## Crystals of space group Cmmm that contain tungsten: mean nearest-neighbour distance and density

Using EAM as implemented in LAMMPS 22 Jul 2025, we obtain the mean nearest-neighbour distance and density of 12 crystals of space group Cmmm that contain tungsten, shown in the table. The mean atomic mass follows from the formula alone and is not a result of the calculations.

| crystal | mean atomic mass (u) | mean nearest-neighbour distance (Å) | density (g/cm³) |
|---|---|---|---|
| TaW3 | 183.12 | 2.7425 | 18.662 |
| TaW | 182.39 | 2.7895 | 18.066 |
| TiW7 | 166.84 | 2.7331 | 17.254 |
| AgW3 | 164.85 | 2.7320 | 16.517 |
| W3Mo | 161.87 | 2.7389 | 16.965 |
| TiW5 | 161.18 | 2.7344 | 16.608 |
| W2Mo | 154.54 | 2.7389 | 16.162 |
| AgW | 145.86 | 2.7599 | 14.231 |
| WMo | 139.90 | 2.7391 | 14.661 |
| TiW2 | 138.52 | 2.7516 | 13.996 |
| Ti3TaW4 | 132.49 | 2.7426 | 13.127 |
| FeW | 119.84 | 2.5848 | 14.392 |

The mean nearest-neighbour distance ranges from 2.5848 Å for FeW to 2.7895 Å for TaW. The mean nearest-neighbour distance and the density show no clear relation in this table. The density separates W3Mo (16.965 g/cm³) clearly from Ti3TaW4 (13.127 g/cm³), even though their values of mean nearest-neighbour distance are nearly equal at 2.7389 Å and 2.7426 Å.